The table below covers 10 crystals of space group R3m. Its columns give the density, minimum optical phonon frequency and maximum zone-centre phonon frequency without LO shift. None of these values was measured. They come from PET-OMAD-S calculations in UPET 0.3.1. The mean atomic mass is not a calculated result. It follows from the formula.

```
crystal     density (g/cm³)  min. optical phonon at Γ (cm⁻¹)  max. phonon at Γ, no LO shift (cm⁻¹)  mean atomic mass (u)
BiAs                  8.602                            103.3                                149.15                 142.0
W3Mo4                14.318                            130.2                                226.35                 133.6
CdPbS2                5.463                             18.3                                279.95                  95.9
Ga3Sb2P5              4.711                             32.9                                383.65                  60.8
ZnSnN2                6.516                             88.8                                626.33                  53.0
BaSr2TiWO8            5.528                            −73.0                                973.90                  51.7
NbVPC                 6.330                            207.8                                658.76                  46.7
In2B5P7               4.043                            −31.5                                790.33                  35.8
YSc2AlN4              4.856                            118.4                                672.89                  32.7
MgSiN2                3.067                            186.1                               1028.86                  20.1
```

The maximum zone-centre phonon frequency without LO shift and the mean atomic mass mostly move in opposite directions here. Where the maximum zone-centre phonon frequency without LO shift is higher, the mean atomic mass is usually lower. The tendency does not always hold. For BaSr2TiWO8 the maximum zone-centre phonon frequency without LO shift is 973.90 cm⁻¹, for YSc2AlN4 it is 672.89 cm⁻¹. The mean atomic mass of BaSr2TiWO8 is 51.7 u, which is higher than the 32.7 u of YSc2AlN4. Of all crystals here, MgSiN2 has the highest maximum zone-centre phonon frequency without LO shift: 1028.86 cm⁻¹. BiAs has the lowest maximum zone-centre phonon frequency without LO shift: 149.15 cm⁻¹. The 3 crystals that contain nitrogen have a mean maximum zone-centre phonon frequency without LO shift of 776.03 cm⁻¹. For the others the mean is 494.58 cm⁻¹. How should we read a negative phonon frequency? By convention it marks an imaginary frequency. So a negative entry in this table means the structure is unstable in its present form.